## Density, density of states near the Fermi level and volume per atom for a set of crystals of space group I4/mmm

For 15 crystals of space group I4/mmm, the density, density of states near the Fermi level and volume per atom given here were calculated with PBE, using Quantum ESPRESSO.

```
crystal   density (g/cm³)  DOS within 0.2 eV of the Fermi level (states/eV per atom)  volume per atom (Å³)
CoNi2Si6             4.85                                                       0.16                 13.11
ZrHf2CN2            11.11                                                       0.25                 12.16
Pt2Si               14.70                                                       0.25                 15.74
InAg3                9.58                                                       0.31                 18.99
Ta4NbC5             12.99                                                       0.32                 11.21
Al3Ag                4.62                                                       0.33                 16.97
Al3Cu                3.95                                                       0.34                 15.17
TaW2Mo2             15.05                                                       0.38                 16.34
ZnGa2Ir2            12.32                                                       0.49                 15.89
CaNi2Si2             4.59                                                       0.60                 15.44
HfPd2               12.61                                                       0.62                 17.18
ScNi2Si2             5.19                                                       0.70                 14.00
Fe2Ni3               8.52                                                       0.72                 11.22
TaAl2Ni              8.21                                                       0.89                 14.85
Ni3Pt2              14.57                                                       1.61                 12.91
```

Among these crystals, InAg3 has the largest volume per atom, at 18.99 Å³, and Ta4NbC5 the smallest, at 11.21 Å³. The density of states near the Fermi level does not follow the volume per atom in any clear way here.